### Density, lattice parameter a and formation energy of crystals of the CsCl type

The table lists density, lattice parameter a and formation energy for 6 crystals of the CsCl type. All values were calculated with PET-MAD-S 1.6 in UPET 0.3.1.

| crystal | density (g/cm³) | a (Å) | formation energy (eV/atom) |
|---|---|---|---|
| TiSi | 4.33 | 3.077 | -0.34 |
| NaS | 2.41 | 3.361 | -0.61 |
| NaSi | 2.08 | 3.440 | 0.46 |
| InAg | 8.98 | 3.454 | 0.06 |
| SiSn | 5.86 | 3.465 | 0.68 |
| AgSn | 8.56 | 3.529 | 0.21 |

Sorting by formation energy roughly sorts by lattice parameter a too. The crystals with a higher formation energy mostly show a larger lattice parameter a. Compare TiSi with NaS. The formation energy of TiSi is higher, at -0.34 eV/atom against -0.61 eV/atom. The lattice parameter a of TiSi is smaller, at 3.077 Å against 3.361 Å. This breaks the trend. The lattice parameter a spans from 3.077 Å for TiSi to 3.529 Å for AgSn.